Calculated formation energy, band gap and density of crystals of 5 elements

The table covers 7 crystals of 5 elements. Its columns give the formation energy, band gap and density, as calculated with LDA in VASP 6.6.1.

| crystal | structure | formation energy (eV/atom) | band gap (eV) | density (g/cm³) |
|---|---|---|---|---|
| HfTiNbWO8 | Pm | -3.1061 | 0.000 | 7.804 |
| AlIn4BBi4P2 | C222 | 0.1881 | 0.000 | 6.709 |
| Sc2AlGaIn2N6 | C2 | -1.0226 | 2.160 | 6.462 |
| Cr2Ag6BrClO8 | P4mm | -1.0929 | 0.675 | 6.183 |
| Cs4GeSnPb2I12 | Pm | -1.2718 | 1.825 | 5.520 |
| MgAl2Ga2CdO8 | Imm2 | -2.6790 | 2.982 | 5.300 |
| K2Li8TaNbO10 | P1 | -2.5869 | 4.147 | 4.151 |

The density of HfTiNbWO8 is 7.804 g/cm³. This is the highest value in the table. The density of K2Li8TaNbO10 is the lowest, at 4.151 g/cm³. The table shows a tendency. The higher the density, the smaller the band gap, in most cases. Sc2AlGaIn2N6 and Cr2Ag6BrClO8 are an exception. Sc2AlGaIn2N6 has the higher density (6.462 g/cm³ against 6.183 g/cm³). Yet its band gap is larger, at 2.160 eV against 0.675 eV.